## Density and volume per atom of crystals that contain copper from calculation

For 6 crystals that contain copper I calculated the density and volume per atom with PBE, running the calculations in ABINIT. The results are in the table that follows. I did not calculate the mean atomic mass. It comes directly from the chemical formula.

| crystal | density (g/cm³) | mean atomic mass (u) | volume per atom (Å³) |
|---|---|---|---|
| CuRh (P4/mmm) | 10.458 | 83.2 | 13.214 |
| InCu (P4/mmm) | 8.311 | 89.2 | 17.818 |
| CuSn (P4/mmm) | 7.931 | 91.1 | 19.080 |
| GaCu (P4/mmm) | 7.853 | 66.6 | 14.090 |
| CeCuSiH (P-3m1) | 6.391 | 58.2 | 15.119 |
| AlCu (P4/mmm) | 5.609 | 45.3 | 13.400 |

The highest density in the table belongs to CuRh, at 10.458 g/cm³, and the lowest to AlCu, at 5.609 g/cm³. A higher mean atomic mass usually goes with a higher density here. Compare CuSn with CuRh. Although CuSn has the higher mean atomic mass, 91.1 u against 83.2 u, its density of 7.931 g/cm³ is lower than that of CuRh, 10.458 g/cm³. CuSn is the less dense of the two although its atoms are heavier. The reason is that they take up more room, 19.080 Å³ per atom against 13.214 Å³ for CuRh. The series AlCu 5.609 g/cm³, GaCu 7.853 g/cm³, InCu 8.311 g/cm³ differs in a single element, taken from successive rows of one group, and the density grows from each member to the next.